# The minimum direct gap and mean nearest-neighbour distance of films that contain zirconium, as calculated

The following table holds calculated values of the minimum direct gap and mean nearest-neighbour distance for 8 films that contain zirconium. The calculations were done with PBE in SIESTA 5.4.2.

| crystal | crystal structure | film | minimum direct gap (eV) | mean nearest-neighbour distance (Å) |
|---|---|---|---|---|
| Zr3Ti2O10(100) | – | 9 Å, Ti at the surface | 1.65 | 1.980 |
| ZrO2(100) | P4_2/nmc | 12.7 Å | 3.24 | 2.070 |
| ZrHfO4(010) | Pmmn | 5.4 Å | 2.59 | 2.067 |
| ZrTiO4(100) | Pmma | 5.8 Å | 2.54 | 1.933 |
| Sr2ZrHfO6(001) | P2_1/c | 8.8 Å | 3.54 | 2.123 |
| Zr3Sn2O10(100) | – | 9 Å, Sn at the surface | 0.67 | 2.106 |
| Zr3Hf2O10(100) | – | 9 Å, Hf at the surface | 3.25 | 2.065 |
| MgZrSb2(11-20) | R-3m | 4.0 Å | 0.96 | 2.837 |

The minimum direct gap ranges from 0.67 eV for Zr3Sn2O10(100) to 3.54 eV for Sr2ZrHfO6(001). No clear tendency is found when the mean nearest-neighbour distance is compared with the minimum direct gap in this set. The 3 crystals that contain hafnium have a mean minimum direct gap of 3.13 eV, and the others one of 1.81 eV.